**Crystals of space group P4/nmm: computed shear modulus, density and elastic constant C13**

For 15 crystals of space group P4/nmm, the shear modulus, density and elastic constant C13 were calculated with PET-MAD-S 1.6 using UPET 0.3.1. The values are given below.

```
crystal    shear modulus (GPa)  density (g/cm³)  C13 (GPa)
CaCd3Si                   18.6              5.9       36.2
TiNbN2                   123.3              6.9      147.3
ZrSiO                    116.5              5.6       66.4
CsLaMoO5                  11.2              4.9       17.0
ScInN2                   122.3              6.5      131.6
BaClF                     19.8              4.5       36.3
ZrGa2Cu                   46.3              7.3       77.2
LiBe2GePb                 15.3              6.0       31.7
ThCu2Ge2                  37.3              9.6       87.5
RbAgS                     14.0              4.9       21.4
LaRuC                     48.0              7.2       56.4
LiZrPb2                   36.4              9.4       33.0
CaClF                     25.9              3.0       42.5
CaMgBiF                   23.6              5.4       32.4
ZrAuPb2                   17.6             12.3       46.9
```

The highest shear modulus in the table is found for TiNbN2 (123.3 GPa), and the lowest shear modulus for CsLaMoO5 (11.2 GPa). A higher shear modulus mostly goes together with a higher elastic constant C13 in this table. A counterexample is given by LiZrPb2 and ZrAuPb2. Although LiZrPb2 has the higher shear modulus (36.4 GPa against 17.6 GPa), a lower elastic constant C13 is obtained for it (33.0 GPa against 46.9 GPa).